**Crystals that contain silicon: mean nearest-neighbour distances**

The table below lists the mean nearest-neighbour distances of 8 crystals that contain silicon, calculated with PBEsol in VASP. The mean atomic mass in the table is not a result of the calculations but follows directly from the formula.

\begin{tabular}{lrrr}
\hline
crystal & structure & mean nearest-neighbour distance (Å) & mean atomic mass (u) \\
\hline
Si2C & I4/mmm & 1.7455 & 22.7 \\
CuSi2N3 & Cmc2\_1 & 1.7648 & 27.0 \\
Si7PbC8 & R3m & 1.8970 & 31.2 \\
ZrTi2NiSi4 & Pmm2 & 2.4856 & 44.7 \\
AlCo2SiGe2 & P-4m2 & 2.3827 & 53.0 \\
TiMoSi & I4\_1md & 2.4348 & 57.3 \\
Nb3V3Si2 & R32 & 2.4996 & 61.0 \\
HfSi2Ge2C & P3m1 & 2.2069 & 65.3 \\
\hline
\end{tabular}

The mean nearest-neighbour distance is largest for Nb3V3Si2, where it reaches 2.4996 Å, and smallest for Si2C, where it comes to 1.7455 Å. We can see a general tendency here: where the mean nearest-neighbour distance is larger, the mean atomic mass is mostly higher as well. ZrTi2NiSi4 is one case that doesn't fit. Its mean nearest-neighbour distance of 2.4856 Å is larger than the 2.2069 Å of HfSi2Ge2C. Its mean atomic mass of 44.7 u is lower than the 65.3 u of HfSi2Ge2C.

We should keep in mind that such calculations say nothing about whether every one of these crystals can be made. Some of them are known only on paper.